Computed distance to the site's neighbours and change in volume per atom for sulfur-doped crystals

Below are Stillinger-Weber values of distance to the site's neighbours and change in volume per atom for 11 sulfur-doped crystals, all calculated with LAMMPS.

```
crystal       crystal structure                     defect  mean distance to neighbours (Å)  change in volume (%)
Hg3Te2Se                  I-4m2  S-doped, cell of 30 atoms                           2.5755                  -0.8
ZnCdSe2                    P3m1  S-doped, cell of 36 atoms                           2.4547                  -0.7
Zn4CdSe5                    R3m  S-doped, cell of 30 atoms                           2.4515                  -0.7
Zn4TeSe3                  P-43m  S-doped, cell of 32 atoms                           2.3832                  -2.4
Cd3TeSe2                   P2_1  S-doped, cell of 24 atoms                           2.5756                  -0.9
Hg4Te3Se                  P-43m  S-doped, cell of 32 atoms                           2.5714                  -0.7
Zn3Cd2Te2Se3                R3m  S-doped, cell of 30 atoms                           2.4315                  -0.8
Cd2TeSe                     R3m  S-doped, cell of 28 atoms                           2.5911                  -0.8
CdSe                   wurtzite  S-doped, cell of 36 atoms                           2.5545                  -0.6
ZnCd3Se4                  P-43m  S-doped, cell of 32 atoms                           2.5097                  -0.7
HgSe                zinc blende  S-doped, cell of 54 atoms                           2.5566                  -0.4
```

The table shows no clear relation between distance to the site's neighbours and change in volume per atom.